Films with (001) faces: calculated surface energy, work function and mean nearest-neighbour distance

Calculations with r2SCAN in VASP were carried out for 7 films with (001) faces, and the resulting surface energy, work function and mean nearest-neighbour distance are collected below.

| crystal | crystal structure | film | surface energy (J/m²) | work function (eV) | mean nearest-neighbour distance (Å) |
|---|---|---|---|---|---|
| SrSi2(001) | P4_332 | 8.1 Å | 0.933 | 3.583 | 2.5962 |
| CuAg(001) | P2_1/m | 12.0 Å | 1.193 | 4.329 | 2.5601 |
| Zr(001) | fcc | 11.3 Å | 1.488 | 3.800 | 3.1036 |
| RhGe(001) | Pnma | 6.5 Å | 1.639 | 4.766 | 2.4362 |
| Ni4Pd(001) | C2/m | 10.6 Å | 2.562 | 4.427 | 2.4374 |
| W3Mo2(001) | C2/m | 10.0 Å | 3.540 | 3.806 | 2.6476 |
| MoB(001) | Cmcm | 9.2 Å | 3.583 | 4.272 | 2.0429 |

The work function and the mean nearest-neighbour distance tend to move in opposite directions, a larger work function usually being accompanied by a smaller mean nearest-neighbour distance. The tendency does not hold for Ni4Pd(001) compared with MoB(001). With work function values of 4.427 eV and 4.272 eV, their mean nearest-neighbour distances are 2.4374 Å and 2.0429 Å, so the mean nearest-neighbour distance of Ni4Pd(001) is larger. Of the crystals listed, RhGe(001) has the largest work function, at 4.766 eV, and SrSi2(001) the smallest, at 3.583 eV.